## Calculated maximum zone-centre phonon frequency without LO shift and transverse speed of sound for crystals of three elements

The table lists the maximum zone-centre phonon frequency without LO shift and transverse speed of sound of 19 crystals of three elements, calculated with PBE in the unnamed code.

| crystal | max. phonon at Γ, no LO shift (cm⁻¹) | transverse speed of sound (km/s) |
|---|---|---|
| LaZnPt2 (P4/mmm) | 161.92 | 1.4 |
| AlIn6N7 (C2/m) | 546.87 | 3.5 |
| InCu7O4 (C2/m) | 626.28 | 1.2 |
| ScAlO3 (R32) | 658.77 | 5.1 |
| Zn3Te2Se (P3m1) | 204.71 | 2.1 |
| LuAl3O6 (R3) | 708.62 | 4.1 |
| MoTeO6 (P4mm) | 916.48 | 4.7 |
| Zr2N2O (I4/mmm) | 728.94 | 3.1 |
| Al2CuAg (P2/m) | 319.92 | 2.2 |
| Cu2AgSn (P4/mmm) | 164.69 | 1.6 |
| TiNbMo2 (C2/m) | 252.35 | 2.6 |
| Al3SbAs2 (Pm) | 359.82 | 3.0 |
| GaAlAs2 (Pmn2_1) | 358.47 | 3.0 |
| ScAlO3 (P4/mbm) | 850.58 | 5.4 |
| AlIn2N3 (P3m1) | 743.57 | 3.3 |
| In2MoO6 (P4_2/mnm) | 765.50 | 3.3 |
| Ti2MnRu (P4/mmm) | 336.06 | 3.4 |
| Si9Ge3N16 (P1) | 992.74 | 5.7 |
| FeTeS (Pmn2_1) | 333.10 | 3.5 |

A higher maximum zone-centre phonon frequency without LO shift tends to go with a higher transverse speed of sound. InCu7O4 goes against this: its maximum zone-centre phonon frequency without LO shift is higher than that of TiNbMo2 (626.28 cm⁻¹ against 252.35 cm⁻¹), yet its transverse speed of sound is lower (1.2 km/s against 2.6 km/s). Crystals that contain copper (3 in the table) average 1.7 km/s in transverse speed of sound, the rest 3.6 km/s. Of all entries, Si9Ge3N16 has the highest transverse speed of sound (5.7 km/s) and InCu7O4 the lowest transverse speed of sound (1.2 km/s).